Gap between filled and empty levels and maximum atomic spin moment of point defects in crystals that contain strontium

The values in the following table are gap between filled and empty levels and maximum atomic spin moment for 10 point defects in crystals that contain strontium, all computed with r2SCAN in VASP 6.6.1. These calculations start from structures relaxed earlier with PBEsol.

```
crystal     crystal structure                                                                defect  gap between filled and empty levels (eV)  max. spin moment of an atom (μB)
Sr2NiMoO6                I4/m                                            Cu-doped, cell of 40 atoms                                      0.00                              1.66
SrTiO3       cubic perovskite                                                                25% Gd                                      0.00                              6.58
Sr3HfTi2O9               Cmmm                                            Ga-doped, cell of 30 atoms                                      0.00                              0.08
BaSr2O3                 P-3m1                                          Sr vacancy, cell of 23 atoms                                      0.00                              0.22
BaSrNiMoO6              F-43m                                            Al-doped, cell of 40 atoms                                      0.00                              1.68
SrLi4Se2I2             P4/mmm                             I vacancy (8-fold site), cell of 35 atoms                                      0.32                              0.01
BaSrTi2O6                  Cm                                                               16.7% P                                      0.33                              0.37
SrAl4O7                  C2/c                            Al vacancy (site 2 of 2), cell of 23 atoms                                      0.47                              0.70
SrCaF4                   R-3m  In-doped, −1.5% biaxial strain in the (0001) plane, cell of 24 atoms                                      0.49                              0.52
Sr2NCl                   R-3m  Sr vacancy, +1% biaxial strain in the (0001) plane, cell of 27 atoms                                      0.52                              0.42
```

The mean gap between filled and empty levels is 0.11 eV for the 7 crystals that contain oxygen and 0.44 eV for the rest. Sorting by gap between filled and empty levels does not bring the maximum atomic spin moments into any recognisable order.